The table lists the maximum atomic spin moment and gap between filled and empty levels of 11 point defects in crystals that contain chlorine, calculated with r2SCAN+D3(BJ) in VASP.

| crystal | crystal structure | defect | max. spin moment of an atom (μB) | gap between filled and empty levels (eV) |
|---|---|---|---|---|
| BeCl2 | Ibam | 12.5% Se | 0.535 | 1.4 |
| MgZnCl4 | P-4m2 | 6.25% Se | 0.544 | 1.3 |
| Mg3ICl5 | P31m | Cu interstitial, cell of 28 atoms | 0.257 | 0.9 |
| ZrI2Cl2 | P2/c | Se-doped, cell of 30 atoms | 0.360 | 0.7 |
| BiSCl | Pnma | 12.5% P | 0.328 | 0.7 |
| SbI3Cl8 | P-1 | 11.1% Se | 0.205 | 0.5 |
| Zn3CdCl8 | R-3m | Cl vacancy (next to 1 Cd and 2 Zn), cell of 23 atoms | 0.306 | 0.4 |
| ScAlCl6 | R3 | Cl vacancy (site 2 of 2), cell of 31 atoms | 0.432 | 0.1 |
| CdCl2 | R-3m | Cd vacancy, cell of 47 atoms | 0.201 | 0.0 |
| NbCl3O | P-42_1m | 25% N | 0.680 | 0.0 |
| Cd2I3Cl | R-3m | Cd vacancy (next to 2 Cl and 4 I), cell of 23 atoms | 0.307 | 0.0 |

In these results, gap between filled and empty levels and maximum atomic spin moment did not appear to be related in any clear way. The largest maximum atomic spin moment was found for NbCl3O with 25% N, at 0.680 μB. The smallest maximum atomic spin moment belonged to the Cd vacancy in CdCl2, at 0.201 μB. The 4 crystals that contain iodine had a mean maximum atomic spin moment of 0.282 μB, the others one of 0.432 μB.